**Minimum direct gaps results for crystals that contain nitrogen**

The following minimum direct gaps values were obtained from GPAW calculations with PBE. The set comprised 6 crystals that contain nitrogen. The geometries used were taken from prior relaxations with PBEsol. The mean atomic mass column was taken from the formula, not from the calculations.

```
crystal           minimum direct gap (eV)  mean atomic mass (u)
Hf3N4 (I-43d)                       1.933                    84
Sn3N4 (P31c)                        0.368                    59
SrTe2C2N2 (C2/c)                    2.297                    56
ZrRuN2 (R-3m)                       0.763                    55
ScGaN2 (Pna2_1)                     3.298                    36
Sc2AlN3 (I4/mmm)                    0.392                    26
```

The data showed no consistent trend between the minimum direct gap and the mean atomic mass.